This table records the electron affinity, ionisation energy and band gap calculated for 9 films that contain oxygen. GPAW was used with HSE06@PBE throughout. The calculations used structures previously relaxed with PBEsol.

| crystal | crystal structure | film | electron affinity (eV) | ionisation energy (eV) | band gap (eV) |
|---|---|---|---|---|---|
| SnO2(001) | P4_2/mnm | 4.8 Å | 5.558 | 7.61 | 2.1 |
| Li2O(111) | antifluorite | 15.9 Å | 0.886 | 5.21 | 4.3 |
| GaPO4(100) | I-4 | 9.9 Å | 4.731 | 9.87 | 5.1 |
| AlHO2(010) | Pnma | 4.3 Å | 4.128 | 9.88 | 5.8 |
| LiNbO3(11-20) | R-3 | 5.2 Å | 2.645 | 8.30 | 5.7 |
| ZrO2(100) | Pca2_1 | 5.3 Å | 2.895 | 8.55 | 5.7 |
| MgO(110) | rock salt | 14.9 Å | 2.250 | 5.98 | 3.7 |
| In2O3(0001) | R-3c | 4.9 Å | 4.122 | 6.78 | 2.7 |
| SiO2(100) | P4_32_12 | 7.6 Å | 1.823 | 9.39 | 7.6 |

In most cases, a larger band gap went with a higher ionisation energy. One counterexample was Li2O(111), whose band gap of 4.3 eV was larger than that of SnO2(001), at 2.1 eV. Its ionisation energy, 5.21 eV, was nevertheless lower than the 7.61 eV found for SnO2(001). Of the crystals in the table, AlHO2(010) had the highest ionisation energy, at 9.88 eV, and Li2O(111) the lowest, at 5.21 eV.